Results on density, minimum direct gap and formation energy for crystals of four elements

The table below lists the density, minimum direct gap and formation energy of 14 crystals of four elements, as calculated with r2SCAN+rVV10 in VASP. The mean atomic mass is included for reference. It is obtained from the formula and does not depend on the calculations.

| crystal | structure | density (g/cm³) | minimum direct gap (eV) | mean atomic mass (u) | formation energy (eV/atom) |
|---|---|---|---|---|---|
| InB5P3N3 | Amm2 | 3.106 | 0.69 | 25.32 | 0.0511 |
| GeSnTeSe | P-6m2 | 4.812 | 1.02 | 99.48 | -0.1341 |
| GeSnTeS | R3m | 5.573 | 0.46 | 87.75 | -0.2440 |
| AgCNO | Cm | 4.570 | 2.55 | 37.47 | -0.2826 |
| Mo4Te4Se3S | Pm | 7.053 | 1.06 | 96.93 | -0.5240 |
| ZnCd3Se2S2 | Cm | 5.136 | 1.39 | 78.08 | -0.7848 |
| Li2ZnSnS4 | Pc | 3.207 | 2.72 | 40.78 | -1.0982 |
| Zn2GeSn3O6 | P4mm | 5.549 | 1.72 | 54.63 | -1.2893 |
| TaSn2SbO6 | Pmm2 | 6.851 | 1.31 | 63.61 | -1.7980 |
| TaSn2BiO6 | Pmm2 | 7.470 | 1.98 | 72.33 | -1.8243 |
| NbPb2BiO6 | Pmm2 | 8.141 | 1.79 | 81.23 | -1.8559 |
| TiSnPb2O6 | Fm-3m | 8.859 | 3.09 | 67.70 | -2.1873 |
| SrZr2PbO6 | P4/mmm | 6.681 | 3.59 | 57.33 | -3.2089 |
| Sr2GeSnF8 | P4mm | 4.893 | 4.06 | 43.21 | -3.3125 |

The table shows a tendency for the formation energy to decrease as the minimum direct gap increases, though not without exceptions. The comparison of AgCNO with TaSn2SbO6 runs against this tendency. Although the minimum direct gap of AgCNO is larger, at 2.55 eV compared with 1.31 eV, its formation energy of -0.2826 eV/atom is higher than the -1.7980 eV/atom of TaSn2SbO6. At the upper end of the range, InB5P3N3 reaches a formation energy of 0.0511 eV/atom. At the lower end stands Sr2GeSnF8, with -3.3125 eV/atom.